# A comparison of effective hole mass and minimum direct gap across crystals that contain cadmium

For this report I calculated the effective hole mass and minimum direct gap of 12 crystals that contain cadmium, using rSCAN in VASP 6.6.1, and the results are gathered in the table below.

| crystal | structure | hole mass (mₑ) | minimum direct gap (eV) |
|---|---|---|---|
| Cd2HgF6 | P-3m1 | 2.90 | 2.52 |
| CdGeO3 | R-3c | 1.94 | 1.75 |
| MgCd2Te2S | I-4m2 | 0.34 | 1.56 |
| CdTe2 | Pa-3 | 0.32 | 0.91 |
| MgCd4Se5 | I-4m2 | 0.32 | 1.33 |
| BeCd2Te2S | I-4m2 | 0.29 | 1.34 |
| Cd5Se4S | R3m | 0.25 | 1.00 |
| CdPb3Se4 | C2/m | 0.25 | 1.15 |
| CdTe | wurtzite | 0.24 | 1.14 |
| ZnCd4Se5 | I-4m2 | 0.24 | 1.07 |
| Cd4HgSe5 | I-4m2 | 0.17 | 0.60 |
| CdSnP2 | P-4m2 | 0.10 | 0.30 |

Broadly speaking, the minimum direct gap and the effective hole mass rise together, though there are some exceptions. One exception concerns CdPb3Se4 and CdTe2. The minimum direct gap is larger for CdPb3Se4 (1.15 eV) than for CdTe2 (0.91 eV), while the effective hole mass of CdPb3Se4, at 0.25 mₑ, is smaller than that of CdTe2, at 0.32 mₑ. Another case that does not fit is CdTe against Cd5Se4S. Although CdTe has the larger minimum direct gap, at 1.14 eV rather than 1.00 eV, its effective hole mass of 0.24 mₑ is smaller than the 0.25 mₑ calculated for Cd5Se4S. Of the crystals in the table, Cd2HgF6 has the largest effective hole mass (2.90 mₑ) and CdSnP2 has the smallest effective hole mass (0.10 mₑ).